**Exercise: substitution energy, density of states near the Fermi level and change in volume per atom across point defects in crystals that contain scandium**

Using VASP with PBE, substitution energy, density of states near the Fermi level and change in volume per atom were computed for 14 point defects in crystals that contain scandium, and these values make up the table below.

| crystal | crystal structure | defect | substitution energy (eV) | DOS within 0.4 eV of the Fermi level (states/eV per atom) | change in volume (%) |
|---|---|---|---|---|---|
| Sc2Nb2BC | Cm | S-doped, cell of 24 atoms | -1.1 | 0.60 | 2.40 |
| ScTiN2 | Pmmn | Mg-doped, cell of 32 atoms | 1.6 | 0.26 | 0.43 |
| ScN | rock salt | W-doped, cell of 32 atoms | 2.8 | 0.17 | -1.63 |
| ScAlAs2 | R-3m | Sn-doped, cell of 28 atoms | 1.0 | 0.29 | 2.67 |
| ScCu2 | I4/mmm | Pt-doped, cell of 27 atoms | -1.6 | 0.42 | 0.88 |
| ScAuGe | P6_3mc | Pt-doped, cell of 36 atoms | -1.2 | 0.20 | -0.46 |
| ScVSi2S2 | P4mm | Cr-doped, cell of 24 atoms | 1.1 | 0.42 | 0.43 |
| ScTaMo4 | F-43m | W-doped, cell of 24 atoms | 0.8 | 0.57 | -0.59 |
| Rb2Sc2Bi2S | I4/mmm | Sn-doped, cell of 35 atoms | 0.6 | 0.26 | 0.34 |
| Sc4Ir7Si6 | Im-3m | Sb-doped, cell of 34 atoms | 1.0 | 0.38 | 1.78 |
| ScNi2 | cubic Laves | Lu-doped, cell of 24 atoms | 0.1 | 0.82 | 0.96 |
| YSc5N6 | P-3m1 | Zr-doped, cell of 36 atoms | -0.4 | 0.07 | 0.15 |
| ScIr2 | cubic Laves | Lu-doped, cell of 24 atoms | -0.3 | 0.79 | 0.54 |
| ScTaB4 | Pmmm | Zr-doped, cell of 24 atoms | 0.1 | 0.15 | 0.71 |

Comparing change in volume per atom with substitution energy row by row, no consistent pattern appears. Of all entries, W-doped ScN shows the highest substitution energy (2.8 eV), while Pt-doped ScCu2 shows the lowest (-1.6 eV).

Here the defects carry no charge, and the energies assume atoms are exchanged with the pure elements.